### Point defects in crystals that contain carbon: outward shift of the neighbours and defect formation energy

For 13 point defects in crystals that contain carbon, the outward shift of the neighbours and defect formation energy shown below come from calculations with PBE, run in VASP.

| crystal | crystal structure | defect | mean outward shift of neighbours (Å) | defect formation energy (eV) |
|---|---|---|---|---|
| Hf2Al4C5 | R-3m | C vacancy (next to 3 Al and 3 Hf), cell of 32 atoms | 0.135 | 1.07 |
| CaAl2GeC | P3m1 | Ge vacancy, cell of 29 atoms | -0.112 | 1.10 |
| HfTi3CN3 | P4/mmm | Hf vacancy, cell of 31 atoms | 0.002 | 4.98 |
| In2TeC | R3m | C vacancy, cell of 27 atoms | 0.102 | -1.67 |
| TiSiC2 | P3m1 | C-on-Si antisite (site 2 of 2), cell of 32 atoms | -0.199 | 4.49 |
| MoSi4C5 | P3m1 | C vacancy (site 4 of 5), cell of 39 atoms | 0.198 | 2.31 |
| TaVC2 | R-3m | V vacancy, cell of 27 atoms | 0.047 | 4.40 |
| Zr2CS | P6_3/mmc | Zr-on-C antisite, cell of 32 atoms | 0.167 | 9.70 |
| ZrSiC2 | P3m1 | C vacancy (next to 4 Zr), cell of 31 atoms | -0.061 | 1.37 |
| TaNbC2 | R-3m | C vacancy (next to 6 Nb), cell of 31 atoms | 0.076 | 0.23 |
| TaWC | P3m1 | Ta vacancy, cell of 26 atoms | 0.014 | 4.15 |
| TiTaNbC3 | I4mm | Ti-on-Nb antisite, cell of 30 atoms | -0.022 | -0.67 |
| HfTiC2 | R-3m | Ti-on-Hf antisite, cell of 28 atoms | -0.046 | 0.32 |

Knowing the outward shift of the neighbours of a crystal here says little about its defect formation energy. On average, the outward shift of the neighbours comes to -0.066 Å for the 4 crystals that contain titanium, and to 0.063 Å for the rest. The defects are taken as neutral, with energies for atoms exchanged with the pure elements.